# Crystals of two elements: calculated mean nearest-neighbour distance and Fermi velocity

For 14 crystals of two elements, we calculated the mean nearest-neighbour distance and Fermi velocity with r2SCAN, using the unnamed plane-wave code, and collect the results in the following table. The mean atomic mass in the table is not a result of the calculations. It follows directly from the chemical formula.

```
crystal             mean nearest-neighbour distance (Å)  mean atomic mass (u)  mean Fermi velocity (×10⁵ m/s)
Ta3Rh (Cu3Au type)                                2.889                 161.4                           3.887
Al3Ag (P-3m1)                                     2.826                  47.2                          11.036
LaGa (Cmcm)                                       2.930                 104.3                           2.327
TiNi (P4/mmm)                                     2.606                  53.3                           3.402
AuPd2 (Immm)                                      2.805                 136.6                           3.009
MgZn (WC type)                                    2.846                  44.8                          11.255
NbW2 (I4/mmm)                                     2.758                 153.5                           8.421
CaZn2 (P6/mmm)                                    2.768                  56.9                           6.648
In2Ni (CdI2 type)                                 2.636                  96.1                           6.115
LiAg2 (CdI2 type)                                 2.784                  74.2                          11.770
AgSn3 (I4/mmm)                                    3.228                 116.0                          10.462
Au3Pd (Cu3Au type)                                2.877                 174.3                           9.257
AlSb (Cmcm)                                       2.739                  74.4                           7.584
Ti2In (I4/mmm)                                    2.878                  70.2                           2.643
```

The mean atomic mass does not follow the Fermi velocity in any obvious way here. For the 3 crystals that contain silver, the mean Fermi velocity comes to 11.089 ×10⁵ m/s. The other crystals give a mean of 5.868 ×10⁵ m/s.